Computed density and mean nearest-neighbour distance for crystals that contain aluminium

For 16 crystals that contain aluminium, the density and mean nearest-neighbour distance were calculated with PBEsol. The calculations were performed with VASP 6.6.1, and the results are collected in the table. The mean atomic mass is given for reference and is derived from the chemical formula alone.

```
crystal              mean atomic mass (u)  density (g/cm³)  mean nearest-neighbour distance (Å)
YAlN2 (I4_1/amd)                       36              5.1                                2.041
Ti3Al3C5 (P6_3/mmc)                    26              4.1                                2.046
Al2NiCu2 (R3m)                         48              6.3                                2.504
GdAlGa2O6 (R3)                         42              6.7                                1.946
Ti3Al8Mo (Imm2)                        38              4.1                                2.686
AlGa4B3As4N4 (P3m1)                    43              5.3                                1.846
Al2GaIn2N5 (Imm2)                      42              5.6                                1.949
AlGa7Sb3As5 (Pm)                       78              5.2                                2.485
Ti4AlSi4Ge3 (C2)                       46              5.2                                2.565
Al2CoRu (I4_1/amd)                     53              7.2                                2.486
NbAlCo (Amm2)                          60              7.2                                2.482
Li2AlRh (F-43m)                        36              4.6                                2.570
Al7CoNi4Pt2 (Pm)                       62              8.3                                2.490
Al2GaInN4 (Pm)                         37              5.2                                1.927
Y2AlInO6 (R3)                          42              5.8                                2.009
AlGa4BP6 (Cm)                          42              3.7                                2.225
```

The densities and mean atomic masses in the table are broadly correlated: crystals with a higher density mostly show a higher mean atomic mass. One deviation from the trend is found when GdAlGa2O6 is compared with AlGa7Sb3As5: with a higher density (6.7 g/cm³ against 5.2 g/cm³), GdAlGa2O6 nevertheless has a mean atomic mass that is lower (42 u against 78 u). More room is taken up per atom in AlGa7Sb3As5 than in GdAlGa2O6, at 24.8 Å³ and 10.3 Å³ respectively. For this reason AlGa7Sb3As5 is the less dense of the two, although its atoms are heavier. Another deviation is observed for YAlN2 and AlGa4BP6. The higher density is obtained for YAlN2 (5.1 g/cm³, against 3.7 g/cm³ for AlGa4BP6), but the mean atomic mass of YAlN2, 36 u, is lower than the value of 42 u obtained for AlGa4BP6. The lower density of AlGa4BP6 compared with YAlN2, despite its heavier atoms, is explained by its larger volume per atom, 18.6 Å³ against 11.7 Å³. Of the crystals listed, Al7CoNi4Pt2 has the highest density (8.3 g/cm³) and AlGa4BP6 the lowest density (3.7 g/cm³). The mean density amounts to 7.6 g/cm³ for the 3 crystals that contain cobalt and to 5.1 g/cm³ for all other crystals in the table.